# Formation energy, degree of spin polarisation near the Fermi level, density of states near the Fermi level and net spin moment per atom of crystals of space group P-62m that contain arsenic

Take 6 crystals of space group P-62m that contain arsenic. Their formation energy, degree of spin polarisation near the Fermi level, density of states near the Fermi level and net spin moment per atom, as listed below, were obtained from PBE calculations in Quantum ESPRESSO 7.5.

| crystal | formation energy (eV/atom) | degree of spin polarisation (%) | DOS within 0.2 eV of the Fermi level (states/eV per atom) | net moment per atom (μB) |
|---|---|---|---|---|
| MnPdAs | -0.235 | 18 | 0.4 | 1.3 |
| CrCuAs | 0.079 | 44 | 0.4 | 1.3 |
| CrFeAs | -0.061 | 28 | 1.0 | 0.7 |
| CrCoAs | -0.125 | 27 | 1.0 | 1.1 |
| FePtAs | 0.033 | 68 | 1.0 | 1.0 |
| FePdAs | -0.003 | 54 | 1.1 | 0.9 |

Put the degree of spin polarisation near the Fermi level next to the formation energy. Where the degree of spin polarisation near the Fermi level is higher, the formation energy is mostly higher as well. Not every pair follows this. For FePtAs, the degree of spin polarisation near the Fermi level is 68 %, above the 44 % of CrCuAs. But the formation energy of FePtAs is 0.033 eV/atom, which is lower than the 0.079 eV/atom of CrCuAs.